**Crystals that contain oxygen and their degree of spin polarisation near the Fermi level and net spin moment per atom**

We calculated the degree of spin polarisation near the Fermi level and net spin moment per atom of 8 crystals that contain oxygen with PBEsol. The runs were done in GPAW. The table shows the results. The crystal structures were relaxed beforehand with a different method, r2SCAN. The mean atomic mass is not a calculated result. It follows from the formula.

```
crystal    structure  degree of spin polarisation (%)  net moment per atom (μB)  mean atomic mass (u)
Fe2O3           R-3c                             26.2                     1.377                 31.94
InFeO3           R3c                             48.2                     0.946                 43.73
TaFePb2O6       Pmm2                             51.8                     0.451                 74.72
Ba2NbFeO6     P4/mmm                             43.1                     0.409                 51.94
NbFePb2O6     P4/mmm                             41.2                     0.387                 65.91
Ba2CoWO6       Fm-3m                            100.0                     0.300                 61.34
CoWPb2O6       Fm-3m                             99.9                     0.300                 75.32
VPbO3           P4mm                            100.0                     0.200                 61.23
```

Split the table into the 5 crystals that contain iron and the rest. The mean degree of spin polarisation near the Fermi level is 42.1 % for the first group and 100.0 % for the second. Crystals with a larger net spin moment per atom mostly have a lower degree of spin polarisation near the Fermi level. InFeO3 is an exception. Its net spin moment per atom is larger than that of NbFePb2O6 (0.946 μB against 0.387 μB). But its degree of spin polarisation near the Fermi level is higher: 48.2 % against 41.2 %.